## Net spin moment per atom and density of states near the Fermi level of films with (110) faces

Below are the net spin moment per atom and density of states near the Fermi level of 8 films with (110) faces. The calculations used WC as implemented in FLEUR MaX-R8.1. All structures had been relaxed beforehand with PBEsol.

| crystal | crystal structure | film | net moment per atom (μB) | DOS within 0.2 eV of the Fermi level (states/eV per atom) |
|---|---|---|---|---|
| FeNi(110) | P4/mmm | 10.5 Å | 1.7 | 0.9 |
| MnFeCo2(110) | – | 8 Å, Mn at the surface | 2.3 | 0.8 |
| Mn2AlAu(110) | Pmmm | 9.0 Å | 1.7 | 0.8 |
| Ni(110) | – | 7 Å, Ni at the surface | 0.7 | 1.7 |
| Al2CoAg(110) | – | 8 Å, Al at the surface | 0.0 | 0.5 |
| FeCo2Pt(110) | – | 8 Å, Pt at the surface | 1.6 | 1.1 |
| Ti5Al3Rh2(110) | – | 10 Å, Rh at the surface | 0.3 | 1.0 |
| FeRu2Sn(110) | Heusler | 6.5 Å | 0.9 | 1.1 |

In this table the net spin moment per atom and the density of states near the Fermi level show no clear relation. The net spin moment per atom is largest for MnFeCo2(110), at 2.3 μB, and smallest for Al2CoAg(110), at 0.0 μB. For the 4 entries that contain iron, the mean net spin moment per atom comes to 1.6 μB. The other entries average 0.7 μB.